The values in the table were not taken from experiment but calculated with mBJ in VASP 6.6.1: they gave the band gaps of 10 crystals of space group I-42m. The structures used here had first been relaxed with a different method, PBE. The mean atomic mass in the table was not a result of the calculations but followed directly from the formula.

```
crystal     band gap (eV)  mean atomic mass (u)
ZnCu2GeSe4            0.3                    73
SrTi2SnO6             1.6                    40
AlIn2BN4              1.7                    40
Li3PSe4               2.6                    46
YAl2BiO6              3.6                    45
SrZrAl2O6             3.8                    33
YScAl2O6              4.1                    28
ZrHf2TiO8             4.3                    52
LuYAl2O6              5.4                    41
ZrHf3O8               5.6                    63
```

- In this set, the band gap ranged from 0.3 eV for ZnCu2GeSe4 to 5.6 eV for ZrHf3O8.
- Knowing the mean atomic mass of a crystal in this set did not tell us much about its band gap.
- We split the table into the 7 crystals that contain oxygen and the others. The mean band gap was 4.1 eV for the first group and 1.5 eV for the second.